### Table of maximum atomic spin moment and gap between filled and empty levels for point defects in crystals that contain silicon

For each of 11 point defects in crystals that contain silicon the table gives maximum atomic spin moment and gap between filled and empty levels from LDA calculations run in Quantum ESPRESSO 7.5.

| crystal | crystal structure | defect | max. spin moment of an atom (μB) | gap between filled and empty levels (eV) |
|---|---|---|---|---|
| SnSiO4 | Pc | Al-doped, cell of 24 atoms | 0.349 | 0.91 |
| Si2CO6 | C2 | N-doped, cell of 36 atoms | 0.222 | 0.79 |
| Si3N4 | I-43d | C-doped, cell of 28 atoms | 0.350 | 0.53 |
| Li2Si2O5 | Ccc2 | N-doped, cell of 36 atoms | 0.442 | 0.47 |
| SiO2 | P3_221 | Sb-doped, cell of 27 atoms | 0.201 | 0.32 |
| Mg2SiGeN4 | Pc | C-doped, cell of 32 atoms | 0.338 | 0.21 |
| Si2N2O | Cmc2_1 | Cl-doped, cell of 30 atoms | 0.092 | 0.11 |
| SiGeO4 | Pc | Ga-doped, cell of 24 atoms | 0.156 | 0.00 |
| La2Si3O9 | P6_3/m | La vacancy, cell of 27 atoms | 0.345 | 0.00 |
| Co4SiGe3 | R3 | 25% Fe, −1% biaxial strain in the (0001) plane | 0.414 | 0.00 |
| Si5GeN8 | I-4 | Si vacancy (site 2 of 2), cell of 27 atoms | 0.394 | 0.00 |

The maximum atomic spin moment ranges from 0.092 μB for Cl-doped Si2N2O to 0.442 μB for N-doped Li2Si2O5. A plot of maximum atomic spin moment against gap between filled and empty levels for these crystals would show scatter rather than a trend. The 7 crystals that contain oxygen have a mean maximum atomic spin moment of 0.258 μB, the others one of 0.374 μB.